For 12 elemental crystals, we calculated density and volume per atom with r2SCAN+rVV10, using the unnamed plane-wave code. The results are given in the following table.

```
crystal       density (g/cm³)  volume per atom (Å³)
Cu (fcc)                  9.3                 11.31
Cu (I4/mmm)               9.3                 11.35
Os (hcp)                 22.7                 13.92
Mo (bcc)                 10.3                 15.53
Al (hcp)                  2.8                 15.95
Ti (hcp)                  4.6                 17.17
Ta (bcc)                 16.8                 17.89
Si (diamond)              2.3                 20.07
Mg (C2/m)                 1.8                 22.62
Zr (P6/mmm)               6.6                 22.90
Ca (Pm-3m)                1.6                 42.13
Sr (fcc)                  2.6                 56.32
```

The volume per atom ranges from 11.31 Å³ for Cu (fcc) to 56.32 Å³ for Sr. There is a general tendency for the volume per atom to be smaller in crystals whose density is higher. Against this trend, Ta has a higher density than Cu (fcc) (16.8 g/cm³ versus 9.3 g/cm³), and still the volume per atom of Ta is larger: 17.89 Å³ against 11.31 Å³. Although the atoms of Ta take up more room than those of Cu (fcc), Ta is the denser of the two. This follows from the mean atomic mass, which is 180.95 u for Ta and 63.55 u for Cu (fcc). Since density is mean atomic mass over volume per atom, the heavier atoms outweigh the larger volume.